Calculations with PBEsol in the unnamed plane-wave code gave longitudinal speed of sound and static permittivity for 8 crystals of four elements, as tabulated below.

```
crystal     structure  longitudinal speed of sound (km/s)  static relative permittivity
Ba2LaTaO6        C2/m                               5.131                          40.1
Sr4GeSnO8        C2/m                               6.181                          19.3
Y2ScGaN4           Pm                               6.047                          15.5
Na3Y3Se5S          Cm                               4.261                          14.0
SrBiSbO6         P312                               4.772                          10.7
Zn5CdSe2S4       P3m1                               4.755                           9.6
NaGaSnS4          I-4                               3.304                           8.4
Cs2PtI3Cl        Amm2                               1.838                           5.7
```

The table shows a tendency for static permittivity to be higher where longitudinal speed of sound is higher. The tendency does not hold for Sr4GeSnO8 and Ba2LaTaO6. With longitudinal speed of sound values of 6.181 km/s and 5.131 km/s, the static permittivity of Sr4GeSnO8 is lower: 19.3 against 40.1. These calculations do not show whether all of these crystals can be made. Some exist only on paper.